Crystals that contain cadmium and their transverse speed of sound and mean nearest-neighbour distance

For this table we took 15 crystals that contain cadmium and ran MACE-MPA-0 calculations in MACE to get their transverse speed of sound and mean nearest-neighbour distance. The mean atomic mass in the table was not a calculated result. It followed directly from the formula.

| crystal | structure | transverse speed of sound (km/s) | mean atomic mass (u) | mean nearest-neighbour distance (Å) |
|---|---|---|---|---|
| Cd3Pd | Cu3Au type | 1.559 | 111 | 3.01 |
| AlCd2AgTe4 | P1 | 1.449 | 109 | 2.72 |
| MnCdTe2 | P-4m2 | 1.593 | 106 | 2.80 |
| ZnCdHgSe3 | P3m1 | 1.558 | 103 | 2.59 |
| Lu2CdS4 | spinel | 1.959 | 84 | 2.61 |
| Mg3Cd3Se5S | P31m | 1.939 | 70 | 2.59 |
| Zn3CdSeS3 | Amm2 | 2.361 | 60 | 2.42 |
| Cd2SnO4 | Imma | 2.436 | 58 | 2.14 |
| MgZnCd2S4 | Amm2 | 2.104 | 55 | 2.45 |
| Cd2SiGeO6 | R-3 | 3.764 | 42 | 1.93 |
| MgZnCdO3 | Cm | 2.471 | 42 | 2.03 |
| Sc2AlGaCd2O8 | Pm | 2.804 | 39 | 2.01 |
| Sc2CdO4 | spinel | 3.258 | 38 | 2.15 |
| Mg3Zn4CdO8 | P3m1 | 2.783 | 36 | 2.00 |
| Mg3CdSiSnO8 | R3m | 3.632 | 33 | 1.91 |

- On the whole, mean atomic mass and transverse speed of sound pulled in opposite directions here. Where the mean atomic mass was higher, the transverse speed of sound was mostly lower.
- Take Cd2SiGeO6 and Mg3Zn4CdO8. Cd2SiGeO6 had a higher mean atomic mass (42 u vs. 36 u) but a higher transverse speed of sound (3.764 km/s vs. 2.783 km/s), which went against the trend.
- Looking down the transverse speed of sound column, Cd2SiGeO6 came out on top with 3.764 km/s, while AlCd2AgTe4 was at the other end with 1.449 km/s.
- Averaged over the 7 crystals that contain oxygen, the transverse speed of sound came to 3.021 km/s, and over the rest to 1.815 km/s.